For 16 crystals with the fcc structure, the elastic constant C11, elastic constant C44 and lattice parameter a were calculated with SevenNet-0. The calculations were performed with SevenNet 0.13.0, and the results are collected in the table.

| crystal | C11 (GPa) | C44 (GPa) | a (Å) |
|---|---|---|---|
| Sb | 46.73 | 5.05 | 4.7946 |
| Zr | 99.40 | 0.35 | 4.5453 |
| Au | 143.62 | 9.00 | 4.1713 |
| Ag | 104.22 | 21.49 | 4.1673 |
| Ti | 97.69 | 22.31 | 4.1133 |
| Al | 107.16 | 23.96 | 4.0378 |
| Pt | 279.92 | 78.79 | 3.9791 |
| Pd | 192.31 | 72.93 | 3.9552 |
| Ir | 372.42 | 86.84 | 3.8781 |
| Rh | 300.73 | 91.04 | 3.8491 |
| Ru | 294.73 | 11.50 | 3.8208 |
| Cu | 175.84 | 50.50 | 3.6126 |
| Co | 168.52 | 78.41 | 3.5223 |
| Mn | 277.25 | 80.89 | 3.5083 |
| Ni | 292.37 | 116.90 | 3.5046 |
| Fe | 48.49 | 138.63 | 3.4943 |

The elastic constants C44 and lattice parameters a in the table are broadly anticorrelated: crystals with a higher elastic constant C44 mostly show a smaller lattice parameter a. One deviation from the trend is found when Pt is compared with Ru: with a higher elastic constant C44 (78.79 GPa against 11.50 GPa), Pt nevertheless has a lattice parameter a that is larger (3.9791 Å against 3.8208 Å).